### Calculated maximum zone-centre phonon frequency without LO shift, lattice parameter a, elastic constant C44 and elastic constant C11 for crystals of the CsCl type

The table lists 11 crystals of the CsCl type with their maximum zone-centre phonon frequency without LO shift, lattice parameter a, elastic constant C44 and elastic constant C11. We calculated these values with PBE, using VASP 6.6.1.

| crystal | max. phonon at Γ, no LO shift (cm⁻¹) | a (Å) | C44 (GPa) | C11 (GPa) |
|---|---|---|---|---|
| KI | 63.52 | 4.3445 | 2.33 | 31 |
| RbI | 51.79 | 4.4890 | 3.35 | 26 |
| CsI | 46.28 | 4.6699 | 4.05 | 21 |
| AgPb | 72.62 | 3.6623 | 12.95 | 56 |
| LaMg | 193.93 | 3.9653 | 35.86 | 47 |
| TiPd | 164.29 | 3.1749 | 46.04 | 123 |
| TiPt | 137.78 | 3.1781 | 49.87 | 153 |
| GaIr | 167.37 | 3.0582 | 60.96 | 248 |
| CoAg | 208.87 | 3.0678 | 98.68 | 112 |
| GaRu | 209.82 | 3.0288 | 109.43 | 298 |
| BeCo | 522.52 | 2.5914 | 148.58 | 313 |

A higher elastic constant C11 usually goes with a smaller lattice parameter a in this set. TiPt and CoAg run against this trend. TiPt has the higher elastic constant C11 (153 GPa against 112 GPa). Yet its lattice parameter a is larger (3.1781 Å against 3.0678 Å). For the 3 crystals that contain iodine, the elastic constant C11 averages 26 GPa. For the others, it averages 169 GPa.